# Volume per atom and density of crystals that contain oxygen

Here you find 10 crystals that contain oxygen, each with its volume per atom and density. These numbers come from PBEsol+D4 calculations run in VASP.

```
crystal,structure,volume per atom (Å³),density (g/cm³)
CaO,rock salt,13.5,3.5
Al2O3,R-3c,8.5,4.0
HfO2,P2_1/c,11.2,10.4
ZnO,wurtzite,11.7,5.8
CoO,rock salt,8.9,7.0
ZnO,Cmmm,11.3,6.0
BiClO,P4/nmm,17.9,8.1
Li2O,antifluorite,7.9,2.1
Cu2O,Pn-3m,12.4,6.4
TiO2,C2/m,11.7,3.8
```

If you sort the crystals by volume per atom, the density does not rise or fall in any clear pattern. We use density = 1.6605 × (mean atomic mass in u) / (volume per atom in Å³), which gives the density in g/cm³. The volume per atom is almost equal for HfO2 (11.2 Å³) and ZnO (Cmmm) (11.3 Å³). Their density differs clearly, with 10.4 g/cm³ against 6.0 g/cm³.